**Computed values: distance to the site's neighbours and change in volume per atom of boron-doped crystals**

Here are 11 boron-doped crystals. For each one the table gives the distance to the site's neighbours and change in volume per atom. These are calculated values, from PBEsol runs in VASP.

```
crystal,crystal structure,defect,mean distance to neighbours (Å),change in volume (%)
LaC2,I4/mmm,"B-doped, cell of 24 atoms",1.41,1.200
TiMoN2,P-3m1,"B-doped, cell of 36 atoms",2.18,1.119
Si3Sn,R3m,"B-doped, cell of 28 atoms",2.16,-3.550
Si3Ge,Cmcm,"B-doped, cell of 32 atoms",2.08,-2.836
ZnCdTe2,P3m1,"B-doped, +1.5% biaxial strain in the (0001) plane, cell of 36 atoms",2.39,-1.023
Si9Ge,Imm2,"B-doped, cell of 30 atoms",2.06,-3.152
SiCO4,P2_1,"B-doped, cell of 24 atoms",1.47,3.507
ZrHf3N4,P4/mmm,"B-doped, cell of 32 atoms",2.27,1.210
C,diamond,"B-doped, cell of 32 atoms",1.59,0.939
ZrHf3C3N,R3m,"B-doped, cell of 32 atoms",2.32,0.641
InN,rock salt,"B-doped, cell of 32 atoms",2.36,1.627
```

The change in volume per atom ranges from −3.550 % for B-doped Si3Sn to 3.507 % for B-doped SiCO4. The distance to the site's neighbours says little about the change in volume per atom here. The two do not follow each other in any clear way.